# Results for point defects in crystals that contain arsenic: maximum shift of a host atom and defect formation energy

The table below covers 16 point defects in crystals that contain arsenic. Its columns give the maximum shift of a host atom and defect formation energy. None of these values was measured. They come from LDA calculations in CP2K.

```
crystal       crystal structure                                                                     defect  max. shift of a host atom (Å)  defect formation energy (eV)
Al2In3As4P                  R3m                          P-on-As antisite (next to 4 In), cell of 30 atoms                            0.1                          −0.1
Al12Sb2AsP9                  Cm                           P-on-Al antisite (site 8 of 8), cell of 24 atoms                            0.1                           2.9
NiAs                  NiAs type                                               Ni vacancy, cell of 31 atoms                            0.1                           0.8
Al6GaSb2As5                 R3m                                          Cu interstitial, cell of 43 atoms                            0.1                           1.5
NaFeAs                   P4/nmm                                               Fe vacancy, cell of 23 atoms                            0.1                           0.7
FeSbAs                   Pmn2_1                                               Fe vacancy, cell of 23 atoms                            0.1                           1.5
GaAs                zinc blende                                        As-on-Ga antisite, cell of 32 atoms                            0.1                           2.8
Ge2SbAsTe5                 P3m1                                        Sb-on-As antisite, cell of 36 atoms                            0.1                          −0.2
Ga2In2AsP3                  R3m                 In-on-Ga antisite (next to 1 As and 3 P), cell of 32 atoms                            0.2                           0.2
AlGa2BAs4                  P3m1                           B-on-Ga antisite (site 1 of 2), cell of 32 atoms                            0.3                           1.2
Al4AsP3                   I-42m  O interstitial, −0.5% biaxial strain in the (001) plane, cell of 41 atoms                            0.4                          −2.2
In6As5P                    P3m1                                           H interstitial, cell of 37 atoms                            0.5                           1.1
Al2SbAs                   P-4m2                                               As vacancy, cell of 31 atoms                            0.5                           3.8
Al2Ga3BSb5As                 Cm                                           H interstitial, cell of 25 atoms                            0.6                           0.1
AlGa5Sb2As4                  Cm                                 As vacancy (site 2 of 4), cell of 23 atoms                            0.9                           2.5
Al2Ga2Sb3As                  Pm                                 Sb vacancy (site 3 of 3), cell of 31 atoms                            0.9                           2.6
```

In this table, the maximum shift of a host atom and the defect formation energy show no clear relation. Of all crystals here, the As vacancy in Al2SbAs has the highest defect formation energy: 3.8 eV. The O interstitial in Al4AsP3 has the lowest defect formation energy: −2.2 eV.

A note on the defects: they carry no charge, and their energies assume atoms are exchanged with the pure elements.